Mean nearest-neighbour distance, minimum direct gap and electron affinity across a set of films with (100) faces that contain selenium

Here we look at 9 films with (100) faces that contain selenium. For each one, the table gives the mean nearest-neighbour distance, minimum direct gap and electron affinity, calculated with r2SCAN using VASP 6.6.1.

```
crystal           crystal structure    film  mean nearest-neighbour distance (Å)  minimum direct gap (eV)  electron affinity (eV)
SnPb2Se3(100)                I4/mmm   4.3 Å                                2.822                    1.662                     3.3
Mg5Te3Se2(100)                 C2/m   9.2 Å                                2.713                    2.102                     3.3
Hg3Te2Se(100)                 I-4m2   9.0 Å                                2.701                    0.793                     4.4
GaIn3Te2Se2(100)                 C2  12.2 Å                                2.672                    0.932                     4.5
Hg5TeSe4(100)                 I-4m2   8.8 Å                                2.627                    0.743                     4.6
Cd5TeSe2S2(100)               I-4m2   6.5 Å                                2.580                    1.566                     4.0
Cd3Se2S(100)                  I-4m2   8.6 Å                                2.555                    1.831                     4.2
Cd5Se2S3(100)                 I-4m2   6.3 Å                                2.531                    1.932                     4.0
Cd2SeS(100)                  Pmn2_1   4.3 Å                                2.500                    2.394                     3.7
```

Comparing any two crystals in the table, the one with the larger electron affinity will usually have the smaller minimum direct gap. This is a general pattern rather than a rule without exceptions. One exception is given by Cd5Se2S3(100) and SnPb2Se3(100), with values of electron affinity of 4.0 eV and 3.3 eV and values of minimum direct gap of 1.932 eV and 1.662 eV. Here the crystal with the larger electron affinity, Cd5Se2S3(100), has the larger minimum direct gap.